**Computed band gap and volume per atom of crystals of space group P6_3/mmc that contain oxygen**

Here we gather the calculated band gap and volume per atom of 6 crystals of space group P6_3/mmc that contain oxygen. Every value was obtained with PBE+D3(BJ) using GPAW.

```
crystal  band gap (eV)  volume per atom (Å³)
NiO2              0.95                10.917
LiGaO2            2.74                11.161
NbO2              0.00                12.244
GaAgO2            0.59                12.334
TaO2              0.00                12.466
GaInO2            0.00                13.048
```

The table suggests that the band gap runs against the volume per atom, so that a larger volume per atom generally goes along with a smaller band gap. A counterexample is provided by LiGaO2, whose volume per atom of 11.161 Å³ is larger than the 10.917 Å³ of NiO2, while its band gap (2.74 eV) is nevertheless larger than the 0.95 eV of NiO2.

Calculations with PBE+D3(BJ) usually underestimate band gaps, so the values here are likely smaller than measured ones.